Each row of the table is one of 10 crystals of space group Pm-3m. The columns hold bulk modulus and mean nearest-neighbour distance. These were obtained from calculations with r2SCAN in GPAW.

```
crystal   bulk modulus (GPa)  mean nearest-neighbour distance (Å)
HfTa3C4                  313                               2.2522
Sc3TlC                   105                               2.4560
Ca3AsBr3                  38                               2.9639
Y3TlC                     84                               2.6555
Ge                        81                               2.6736
Li4Br3Cl                  30                               2.7051
Pb4Se3S                   53                               3.0640
Te                        55                               3.1810
Ta3NbC4                  328                               2.2344
SrB6                     153                               1.9019
```

- The largest mean nearest-neighbour distance in the table is that of Te, 3.1810 Å. The smallest is that of SrB6, 1.9019 Å.
- Crystals with a higher bulk modulus mostly have a smaller mean nearest-neighbour distance.
- Compare Te with Li4Br3Cl. The bulk modulus is 55 GPa for Te and 30 GPa for Li4Br3Cl, so it is higher for Te. The mean nearest-neighbour distance is 3.1810 Å for Te and 2.7051 Å for Li4Br3Cl, which is larger for Te.